Calculated outward shift of the neighbours and maximum shift of a host atom for silicon vacancies

Calculated with PBE in the unnamed code, the outward shift of the neighbours and maximum shift of a host atom of 8 silicon vacancies are collected in the table below.

```
crystal,crystal structure,defect,mean outward shift of neighbours (Å),max. shift of a host atom (Å)
Si3Ge3Sn2C2,P1,"Si vacancy (site 3 of 3), cell of 29 atoms",0.21,1.9
SiGe6,R-3m,"Si vacancy, cell of 55 atoms",-0.52,1.8
Si7Ge8Sn,Cm,"Si vacancy (site 1 of 7), cell of 31 atoms",-0.28,0.5
SiO2,P3_221,"Si vacancy, cell of 26 atoms",-0.09,0.5
Sr3CaSi8,R32,"Si vacancy (site 2 of 2), cell of 23 atoms",-0.07,0.4
SiGe,P2_1,"Si vacancy (site 1 of 8), cell of 31 atoms",-0.16,0.3
Si3N4,P6_3/m,"Si vacancy, cell of 41 atoms",0.11,0.2
CoSi2,fluorite,"Si vacancy, cell of 23 atoms",-0.01,0.0
```

Sorting by the maximum shift of a host atom leaves the outward shift of the neighbours without a clear pattern.